Below are the outward shift of the neighbours and maximum shift of a host atom of 8 arsenic vacancies in crystals that contain arsenic. They were calculated, not measured. The method was SevenNet-l3i5, and the program was SevenNet.

| crystal | crystal structure | defect | mean outward shift of neighbours (Å) | max. shift of a host atom (Å) |
|---|---|---|---|---|
| Al7As6P | R3m | As vacancy (site 6 of 6), cell of 41 atoms | -0.381 | 0.52 |
| GaAl3As4 | Amm2 | As vacancy (next to 4 Al), cell of 31 atoms | -0.347 | 0.44 |
| Al6SbAs5 | P31m | As vacancy (site 2 of 2), cell of 35 atoms | -0.310 | 0.49 |
| Al4SbAs3 | Amm2 | As vacancy (site 1 of 2), cell of 31 atoms | -0.263 | 0.97 |
| MnPdAs | P-62m | As vacancy (next to 3 Mn and 6 Pd), cell of 26 atoms | -0.111 | 0.13 |
| AlGa2SbAs2 | Imm2 | As vacancy (next to 4 Ga), cell of 29 atoms | -0.045 | 0.10 |
| GaAs | wurtzite | As vacancy, cell of 35 atoms | 0.048 | 0.09 |
| LaOs4As12 | Im-3 | As vacancy, cell of 33 atoms | 0.063 | 0.23 |

The largest outward shift of the neighbours in the table belongs to the As vacancy in LaOs4As12, with 0.063 Å. The smallest belongs to the As vacancy in Al7As6P, with -0.381 Å. Crystals with a larger outward shift of the neighbours mostly have a smaller maximum shift of a host atom. An exception appears with the As vacancy in Al4SbAs3 and the As vacancy in GaAl3As4. With -0.263 Å, the As vacancy in Al4SbAs3 has the larger outward shift of the neighbours, while the As vacancy in GaAl3As4 has -0.347 Å. The maximum shift of a host atom of the As vacancy in Al4SbAs3, 0.97 Å, is larger than the 0.44 Å of the As vacancy in GaAl3As4. Taken together, the 5 crystals that contain aluminium average -0.269 Å in outward shift of the neighbours. The remaining crystals average 0.000 Å.